Table of maximum atomic spin moment and density for crystals that contain rhodium

Listed here are 6 crystals that contain rhodium with their maximum atomic spin moment and density, as calculated with PBE in VASP 6.6.1.

| crystal | structure | max. spin moment of an atom (μB) | density (g/cm³) |
|---|---|---|---|
| Sc2FeCoRh2 | C2/m | 2.3 | 7.430 |
| NdRh2As2 | P4/nmm | 3.1 | 8.970 |
| Fe2CoRh | Cmcm | 3.0 | 9.037 |
| PrRh3C2 | P6/mmm | 2.0 | 10.064 |
| Pt3RhO8 | P2/m | 0.4 | 10.289 |
| CoRh3 | Cu3Au type | 1.9 | 11.332 |

No crystal here exceeds the density of CoRh3, which is 11.332 g/cm³, and none falls below that of Sc2FeCoRh2, which is 7.430 g/cm³. Where one crystal has a larger maximum atomic spin moment than another, its density is usually lower. The density of NdRh2As2 is higher than that of Sc2FeCoRh2 (8.970 g/cm³ against 7.430 g/cm³), even though NdRh2As2 has the larger maximum atomic spin moment (3.1 μB against 2.3 μB).